Computed distance to the site's neighbours, density of states near the Fermi level and change in volume per atom for a set of point defects in crystals that contain gold

The table below lists the distance to the site's neighbours, density of states near the Fermi level and change in volume per atom of 8 point defects in crystals that contain gold. All values were calculated with PBEsol using VASP 6.6.1.

```
crystal   crystal structure                                                             defect  mean distance to neighbours (Å)  DOS within 0.4 eV of the Fermi level (states/eV per atom)  change in volume (%)
NiAuO2                P-4m2                                                           12.5% Cl                           2.1075                                                      0.643                  8.30
In2AuSn2               Aea2                                                           16.7% Zn                           2.8379                                                      0.418                 −0.02
MnAuSn         half-Heusler                                                             25% Zn                           2.7151                                                      0.346                  0.21
CuAu2Sn3              P-3m1                                                           8.33% Ag                           2.7814                                                      0.328                 −0.25
Al2Au          antifluorite                                         Pt-doped, cell of 24 atoms                           2.5425                                                      0.317                 −0.62
InAg3Au                 R3m                 14.3% Hg, +1.5% biaxial strain in the (0001) plane                           2.9643                                                      0.308                  0.13
AgAuSb               P4/nmm                                         Zn-doped, cell of 24 atoms                           2.9170                                                      0.299                 −0.14
MgAuSb                I-4m2  Te-doped, −2% biaxial strain in the (001) plane, cell of 24 atoms                           2.8734                                                      0.230                  1.09
```

There is a tendency in the table for the density of states near the Fermi level to be lower where the distance to the site's neighbours is larger. The tendency is not without exceptions. Compare In2AuSn2 with 16.7% Zn with Pt-doped Al2Au: the distance to the site's neighbours of In2AuSn2 with 16.7% Zn, 2.8379 Å, is larger than the 2.5425 Å of Pt-doped Al2Au, and yet the density of states near the Fermi level of In2AuSn2 with 16.7% Zn, 0.418 states/eV per atom, is higher than that of Pt-doped Al2Au, 0.317 states/eV per atom. Among the crystals in the table, InAg3Au with 14.3% Hg has the largest distance to the site's neighbours (2.9643 Å), and NiAuO2 with 12.5% Cl has the smallest distance to the site's neighbours (2.1075 Å).